Minimum direct gaps of crystals that contain silicon

We report here the minimum direct gaps of 11 crystals that contain silicon, as calculated at the HSE06@PBE level in GPAW. The crystal structures used in these calculations had previously been relaxed with r2SCAN. The column for mean atomic mass requires no calculation, since it is fixed by the formula of each crystal.

| crystal | structure | minimum direct gap (eV) | mean atomic mass (u) |
|---|---|---|---|
| CaLi2SiO4 | I-42m | 7.73 | 18.25 |
| SiO2 | P4_12_12 | 7.53 | 20.03 |
| Ba3Si6N2O12 | P-3 | 6.58 | 34.80 |
| HfSi2SnO8 | P2 | 5.46 | 40.11 |
| Si5SnC6 | C2 | 2.35 | 27.60 |
| SiGe | Imm2 | 1.70 | 50.36 |
| SiGe2 | C2/m | 1.66 | 57.78 |
| SiGe3 | C2/m | 1.08 | 61.49 |
| Si7Ge | P-43m | 0.95 | 33.65 |
| Si5Ge7P16 | P1 | 0.92 | 40.87 |
| SiSn | C2/m | 0.87 | 73.40 |

The mean atomic mass broadly decreases as the minimum direct gap increases across the table. This tendency is not without exceptions. SiGe has a larger minimum direct gap than Si7Ge (1.70 eV against 0.95 eV), yet its mean atomic mass is higher (50.36 u against 33.65 u). Crystals that contain oxygen, of which there are 4, show a mean minimum direct gap of 6.83 eV, against 1.36 eV for the rest of the table. CaLi2SiO4 shows the largest minimum direct gap (7.73 eV) and SiSn the smallest (0.87 eV).